# Density, formation energy, density of states near the Fermi level and volume per atom across a set of crystals of space group Cm

What follows is a table of 10 crystals of space group Cm together with their density, formation energy, density of states near the Fermi level and volume per atom. The values are not measured but calculated, using PBE as implemented in CP2K 2026.2.

```
crystal     density (g/cm³)  formation energy (eV/atom)  DOS within 0.2 eV of the Fermi level (states/eV per atom)  volume per atom (Å³)
Co4SiGe3               7.59                       -0.20                                                       0.53                13.174
Cu3AgPt               11.64                       -0.01                                                       0.34                14.088
Ta2MoSi5Ge             8.45                       -0.36                                                       0.24                14.642
VW2SiGe5               9.92                        0.00                                                       0.36                15.068
ZrSi3Ge2C2             4.72                        0.02                                                       0.14                15.162
TaW2SiGe5             11.12                        0.00                                                       0.33                15.596
NbW2SiGe5             10.06                       -0.04                                                       0.33                15.626
HfSi4Ge5               4.60                        0.17                                                       0.14                23.585
CuAgGeSe3              5.38                       -0.23                                                       0.17                24.762
CuAgGeTe3              5.67                       -0.08                                                       0.23                30.587
```

The density of states near the Fermi level broadly follows the density, so that crystals whose density is higher tend to have a density of states near the Fermi level that is higher too. A departure from this tendency is seen for TaW2SiGe5 and Co4SiGe3. Of the two, TaW2SiGe5 has the higher density, 11.12 g/cm³ compared with 7.59 g/cm³, whereas its density of states near the Fermi level, 0.33 states/eV per atom, is lower than the 0.53 states/eV per atom of Co4SiGe3.